Calculated density of states near the Fermi level and volume per atom of crystals of space group Pm-3m

For 12 crystals of space group Pm-3m, the density of states near the Fermi level and volume per atom were calculated with AM05 in Quantum ESPRESSO 7.5 and are given below.

```
crystal   DOS within 0.2 eV of the Fermi level (states/eV per atom)  volume per atom (Å³)
Sc3InB                                                        1.071                  20.0
Nb4N                                                          0.944                  15.4
Mn3InC                                                        0.847                  11.4
La3InC                                                        0.755                  27.8
Ta4N                                                          0.670                  15.3
Ti3InC                                                        0.656                  14.8
Se                                                            0.496                  21.5
Sc3SnC                                                        0.484                  18.0
S                                                             0.440                  16.4
Zn4TeSe3                                                      0.375                  19.5
Cd4TeSe3                                                      0.296                  23.6
Hf3CdN4                                                       0.159                  11.7
```

The largest volume per atom belongs to La3InC and the smallest volume per atom to Mn3InC. Sorting by volume per atom leaves the density of states near the Fermi level without a recognizable pattern. The 3 crystals that contain nitrogen have a mean volume per atom of 14.1 Å³. For the others, the mean is 19.2 Å³.